### Results for crystals of space group Pm-3m that contain fluorine: band gaps

For 6 crystals of space group Pm-3m that contain fluorine we compute the band gaps with PBEsol in the unnamed plane-wave code. The table gives the values. The column for the mean atomic mass follows from each formula and needs no calculation.

```
crystal  band gap (eV)  mean atomic mass (u)
RbHgF3            0.44                 68.61
CsHgF3            0.53                 78.10
RbMnF3            1.37                 39.48
MnTlF3            2.32                 63.26
RbCdF3            3.05                 50.97
KCaF3             6.26                 27.23
```

The band gap spans from 0.44 eV for RbHgF3 to 6.26 eV for KCaF3. The mean atomic mass and the band gap tend to run in opposite directions: where the mean atomic mass is higher, the band gap is usually smaller. CsHgF3 departs from this tendency. Its mean atomic mass is higher than that of RbHgF3 (78.10 u against 68.61 u), but its band gap is larger (0.53 eV against 0.44 eV).